Notes on crystals of space group Pmm2: Debye temperature, density and volume per atom

This table gives the Debye temperature, density and volume per atom of 15 crystals of space group Pmm2. The values are results of calculations with r2SCAN in the unnamed plane-wave code.

| crystal | elastic Debye temperature (K) | density (g/cm³) | volume per atom (Å³) |
|---|---|---|---|
| GaIn5N6 | 406.6 | 6.8 | 14.8 |
| TaMoN2 | 613.4 | 12.1 | 10.4 |
| Al5InAs6 | 368.9 | 4.1 | 23.7 |
| Al3In3Sb2AsP3 | 311.5 | 4.4 | 26.1 |
| TiAl3 | 596.1 | 3.4 | 16.0 |
| PtIrW2 | 406.7 | 20.8 | 15.0 |
| ZnCdSeS | 245.7 | 5.0 | 23.9 |
| Si7Ge | 597.7 | 2.7 | 20.4 |
| AlGaSbP | 357.6 | 4.2 | 24.5 |
| AlGa3Bi3P | 228.7 | 6.5 | 28.7 |
| AlInAsP | 345.5 | 4.3 | 24.2 |
| Si7C | 715.9 | 2.5 | 17.3 |
| GaInAsP | 322.6 | 5.0 | 24.2 |
| InCuSeS | 256.7 | 5.3 | 22.8 |
| AlTlAsP | 280.8 | 5.6 | 25.0 |

The volume per atom and the Debye temperature tend to move in opposite directions. Where the volume per atom is larger, the Debye temperature is mostly lower. AlGaSbP is an exception. Its volume per atom is larger than that of InCuSeS (24.5 Å³ against 22.8 Å³). Yet its Debye temperature, 357.6 K, is higher than that of InCuSeS, 256.7 K.